This table covers volume per atom and formation energy for 10 crystals of space group Pm. The numbers come from calculations. They were run in the unnamed code with r2SCAN+D3(BJ).

| crystal | volume per atom (Å³) | formation energy (eV/atom) |
|---|---|---|
| ZrHfSi2O8 | 10.597 | -3.250 |
| HfTiO6 | 10.731 | -2.458 |
| Nb2S3O | 18.474 | -1.559 |
| HfTiS6 | 19.437 | -1.356 |
| HfTiSe6 | 22.602 | -1.064 |
| GaIn3S4 | 25.081 | -0.763 |
| HfTiTe6 | 28.128 | -0.648 |
| VW3Te4S4 | 22.032 | -0.522 |
| Bi3SbSe4S2 | 27.610 | -0.426 |
| As3PS6 | 21.927 | -0.148 |

Among these crystals, As3PS6 has the highest formation energy. ZrHfSi2O8 has the lowest one. Compare the volume per atom with the formation energy. Crystals with a larger volume per atom mostly have a higher formation energy too. This is a tendency, not a rule. Not every pair fits. GaIn3S4 has the larger volume per atom, 25.081 Å³ compared with 21.927 Å³ for As3PS6. Its formation energy, -0.763 eV/atom, is lower than the -0.148 eV/atom of As3PS6. 3 of the crystals contain oxygen. Their mean formation energy is -2.422 eV/atom. For the others it is -0.704 eV/atom.